This step of the workflow collects the minimum direct gap, volume per atom and effective electron mass of 9 crystals that contain magnesium, each calculated with r2SCAN+rVV10 using VASP 6.6.1.

```json
[
  {"crystal": "Mg2ZnGe3O6", "structure": "Pm", "minimum direct gap (eV)": 1.958, "volume per atom (Å³)": 12.929, "electron mass (mₑ)": 0.541},
  {"crystal": "MgCdSn2O4", "structure": "P4mm", "minimum direct gap (eV)": 1.547, "volume per atom (Å³)": 14.872, "electron mass (mₑ)": 0.396},
  {"crystal": "Li2MgSnS4", "structure": "Pc", "minimum direct gap (eV)": 3.040, "volume per atom (Å³)": 22.012, "electron mass (mₑ)": 0.468},
  {"crystal": "LiMgBO3", "structure": "C2/c", "minimum direct gap (eV)": 5.537, "volume per atom (Å³)": 8.854, "electron mass (mₑ)": 0.530},
  {"crystal": "Mg2PBr", "structure": "R3m", "minimum direct gap (eV)": 0.766, "volume per atom (Å³)": 26.822, "electron mass (mₑ)": 0.231},
  {"crystal": "Mg2AsBr", "structure": "R3m", "minimum direct gap (eV)": 0.460, "volume per atom (Å³)": 28.187, "electron mass (mₑ)": 0.177},
  {"crystal": "MgSn3O4", "structure": "P4mm", "minimum direct gap (eV)": 1.920, "volume per atom (Å³)": 17.219, "electron mass (mₑ)": 0.472},
  {"crystal": "MgSnO3", "structure": "P4mm", "minimum direct gap (eV)": 2.014, "volume per atom (Å³)": 13.464, "electron mass (mₑ)": 0.247},
  {"crystal": "MgSnO2", "structure": "P4mm", "minimum direct gap (eV)": 2.416, "volume per atom (Å³)": 17.242, "electron mass (mₑ)": 0.493}
]
```

The volume per atom mostly runs against the effective electron mass, so that a larger effective electron mass tends to come with a smaller volume per atom. One exception is MgSnO2 compared with MgSnO3: its effective electron mass is larger, 0.493 mₑ against 0.247 mₑ, but its volume per atom of 17.242 Å³ is larger than the 13.464 Å³ of MgSnO3.